Calculated volume per atom and density of crystals that contain aluminium

For 14 crystals that contain aluminium, the volume per atom and density were calculated with SevenNet-0 using SevenNet 0.13.0 and are given below. The column of mean atomic mass is taken from the formulae and does not depend on the calculations.

<table>
<tr><th>crystal</th><th>volume per atom (Å³)</th><th>density (g/cm³)</th><th>mean atomic mass (u)</th></tr>
<tr><td>AlHO2 (Pmn2_1)</td><td>7.3</td><td>3.434</td><td>15.00</td></tr>
<tr><td>ScAl2GaN4 (P3m1)</td><td>11.8</td><td>3.942</td><td>28.08</td></tr>
<tr><td>ScAl2InO6 (P2_1/c)</td><td>11.2</td><td>4.582</td><td>30.97</td></tr>
<tr><td>TiAl4 (R-3m)</td><td>16.4</td><td>3.149</td><td>31.16</td></tr>
<tr><td>Al5AsP4 (I-4)</td><td>21.3</td><td>2.598</td><td>33.37</td></tr>
<tr><td>LaAl3C3 (P6_3/mmc)</td><td>13.4</td><td>4.520</td><td>36.56</td></tr>
<tr><td>NbAl10Mo (R-3)</td><td>15.8</td><td>4.013</td><td>38.22</td></tr>
<tr><td>AlCu (C2/m)</td><td>14.0</td><td>5.369</td><td>45.26</td></tr>
<tr><td>AlGaIn2N4 (I-4)</td><td>13.4</td><td>5.911</td><td>47.80</td></tr>
<tr><td>AlIn2N3 (Cmc2_1)</td><td>14.1</td><td>5.882</td><td>49.77</td></tr>
<tr><td>La2AlRuO6 (P4/mmm)</td><td>11.9</td><td>7.016</td><td>50.19</td></tr>
<tr><td>Al6Cu4IrRu (P2/m)</td><td>14.3</td><td>6.888</td><td>59.11</td></tr>
<tr><td>AlSb (Pa-3)</td><td>27.6</td><td>4.483</td><td>74.37</td></tr>
<tr><td>Nb6AlIn (Pm-3)</td><td>18.4</td><td>7.879</td><td>87.40</td></tr>
</table>

The density ranges from 2.598 g/cm³ for Al5AsP4 to 7.879 g/cm³ for Nb6AlIn. A higher density is in general accompanied by a higher mean atomic mass. One departure is seen for AlGaIn2N4, whose density of 5.911 g/cm³ is higher than the 4.483 g/cm³ of AlSb, while its mean atomic mass of 47.80 u is lower than the 74.37 u of AlSb. More room is taken up by each atom in AlSb than in AlGaIn2N4 (27.6 Å³ against 13.4 Å³). This accounts for the lower density of AlSb, even though its atoms are heavier. Although the density is almost equal for LaAl3C3 (4.520 g/cm³) and AlSb (4.483 g/cm³), the mean atomic mass differs markedly, being 36.56 u and 74.37 u respectively. A mean density of 6.063 g/cm³ is found for the 4 crystals that contain indium. The others average 4.541 g/cm³.